**Calculated values of surface energy and electron affinity for films with (001) faces**

Calculations with PBE, performed in Quantum ESPRESSO 7.5, yield the surface energy and electron affinity of the 11 films with (001) faces listed below.

```
crystal       crystal structure    film  surface energy (J/m²)  electron affinity (eV)
Sc2InN3(001)               Immm  14.5 Å                  2.523                     3.3
CrO2(001)              P4_2/mnm   4.4 Å                  1.461                     5.9
TiO2(001)              I4_1/amd  12.1 Å                  1.046                     4.8
ZrSiO4(001)              I4_1/a  13.3 Å                  0.842                     3.4
TiWO4(001)               P2_1/c   5.0 Å                  0.842                     4.4
TaAlO4(001)                C2/m  12.4 Å                  0.730                     2.9
PtSb2(001)                 Pa-3  13.1 Å                  0.710                     4.5
BaAgO2(001)                Cmcm   4.4 Å                  0.584                     4.0
CaZnF4(001)              I4_1/a   5.6 Å                  0.381                     3.2
CaSe(001)             rock salt  17.9 Å                  0.368                     2.6
PbF2(001)                  Pnma   3.9 Å                  0.159                     2.4
```

A higher surface energy goes, as a rule, with a larger electron affinity. A counterexample is provided by Sc2InN3(001) and PtSb2(001). The surface energy is 2.523 J/m² for Sc2InN3(001) and 0.710 J/m² for PtSb2(001), so that of Sc2InN3(001) is higher. The electron affinity is 3.3 eV for Sc2InN3(001) and 4.5 eV for PtSb2(001), so that of Sc2InN3(001) is smaller. Of the crystals listed, 6 contain oxygen. Their mean electron affinity is 4.2 eV, while that of the others is 3.2 eV. With respect to the electron affinity, the extremes are CrO2(001) at 5.9 eV and PbF2(001) at 2.4 eV.